# Crystals that contain oxygen compared by elastic constant C33, elastic constant C13, elastic constant C44 and Young's modulus

We calculated the elastic constant C33, elastic constant C13, elastic constant C44 and Young's modulus of 10 crystals that contain oxygen with MACE-MPA-0. The calculations used MACE 0.3.16. The table gives the results.

| crystal | C33 (GPa) | C13 (GPa) | C44 (GPa) | Young's modulus (GPa) |
|---|---|---|---|---|
| Ti2AgSbO6 (R3) | 18 | 17 | 1 | 34.5 |
| Ca2MgZn2O5 (R3m) | 170 | 58 | 8 | 55.5 |
| LiYO2 (P6_3/mmc) | 218 | 45 | 2 | 63.7 |
| MgHgO2 (P-4m2) | 123 | 89 | 34 | 69.8 |
| Sc2BiBrO4 (P4/mmm) | 125 | 41 | 8 | 71.2 |
| YInO3 (R32) | 181 | 102 | 56 | 147.1 |
| La4Zr3O12 (R-3) | 145 | 87 | 71 | 172.5 |
| Ba4Zr5PbO15 (P4/mmm) | 286 | 85 | 70 | 208.0 |
| YAl2InO6 (P-3m1) | 277 | 137 | 123 | 215.8 |
| WTeO6 (P4/mmm) | 487 | 13 | 66 | 272.8 |

The Young's modulus largely follows the elastic constant C44. Crystals with a higher elastic constant C44 mostly show a higher Young's modulus. An exception is La4Zr3O12. Its elastic constant C44 of 71 GPa is higher than the 66 GPa of WTeO6. Its Young's modulus of 172.5 GPa is lower than the 272.8 GPa of WTeO6.